**Calculated band gap and electron affinity for films with (0001) faces**

We look at 10 films with (0001) faces in this table. The band gap and electron affinity were calculated with PBEsol, using GPAW.

```
crystal          crystal structure                     film  band gap (eV)  electron affinity (eV)
C(0001)                   P6_3/mmc          8.3 Å, H-capped           2.51                     0.8
CaSnO3(0001)                   R-3                    5.1 Å           2.80                     1.2
Al2O3(0001)                      –  11 Å, Al at the surface           4.89                     1.7
LuF3(0001)                   P-3c1                    6.8 Å           6.76                     2.1
Mg2Pt3O8(0001)                R-3m                    4.8 Å           1.62                     2.8
Lu2S3(0001)                   R-3c                    6.0 Å           1.66                     3.1
SiGe(0001)                   P-6m2         19.3 Å, H-capped           0.46                     3.8
SiSn(0001)                P6_3/mmc         20.7 Å, H-capped           0.36                     4.1
Ga2Se3(0001)                P6_122                   12.8 Å           1.05                     4.8
Ge15P2N18(0001)                  –    8 Å, P at the surface           1.00                     4.8
```

The electron affinity and the band gap mostly move in opposite directions here. Where the electron affinity is larger, the band gap is usually smaller. The tendency does not always hold. For LuF3(0001) the electron affinity is 2.1 eV, for C(0001) it is 0.8 eV. The band gap of LuF3(0001) is 6.76 eV, which is larger than the 2.51 eV of C(0001). The 3 crystals that contain oxygen have a mean electron affinity of 1.9 eV. For the others the mean is 3.4 eV.